Crystals of space group P-6m2: formation energy, density and mean nearest-neighbour distance

This table gives calculated formation energy, density and mean nearest-neighbour distance for 10 crystals of space group P-6m2. All values come from r2SCAN calculations that we run in VASP.

<table>
<tr><th>crystal</th><th>formation energy (eV/atom)</th><th>density (g/cm³)</th><th>mean nearest-neighbour distance (Å)</th></tr>
<tr><td>ThLuAl6</td><td>-0.416</td><td>5.90</td><td>2.82</td></tr>
<tr><td>Ga2InCuO4</td><td>-1.602</td><td>6.70</td><td>1.98</td></tr>
<tr><td>Cd3Te2Se</td><td>-0.391</td><td>6.92</td><td>2.97</td></tr>
<tr><td>AlCo6P4</td><td>-0.471</td><td>6.94</td><td>2.24</td></tr>
<tr><td>HfTi3</td><td>0.040</td><td>7.18</td><td>2.90</td></tr>
<tr><td>Zr3RuN4</td><td>-1.132</td><td>7.72</td><td>2.25</td></tr>
<tr><td>InAuSn2</td><td>-0.018</td><td>8.78</td><td>2.91</td></tr>
<tr><td>TiW2N3</td><td>-0.832</td><td>12.58</td><td>2.16</td></tr>
<tr><td>Th2Au3Pt</td><td>-0.877</td><td>15.35</td><td>2.89</td></tr>
<tr><td>Os7Re</td><td>-0.053</td><td>22.32</td><td>2.68</td></tr>
</table>

Of all the crystals here, HfTi3 shows the highest formation energy, at 0.040 eV/atom, while Ga2InCuO4 shows the lowest formation energy, at -1.602 eV/atom. The formation energy and the mean nearest-neighbour distance mostly rise together: a higher formation energy usually comes with a larger mean nearest-neighbour distance. AlCo6P4 does not follow this trend. Its formation energy is higher than that of Th2Au3Pt (-0.471 eV/atom against -0.877 eV/atom), but its mean nearest-neighbour distance is smaller (2.24 Å against 2.89 Å). HfTi3 and Cd3Te2Se also break the trend. The formation energy of HfTi3 is higher (0.040 eV/atom versus -0.391 eV/atom), yet HfTi3 has a smaller mean nearest-neighbour distance, 2.90 Å against 2.97 Å.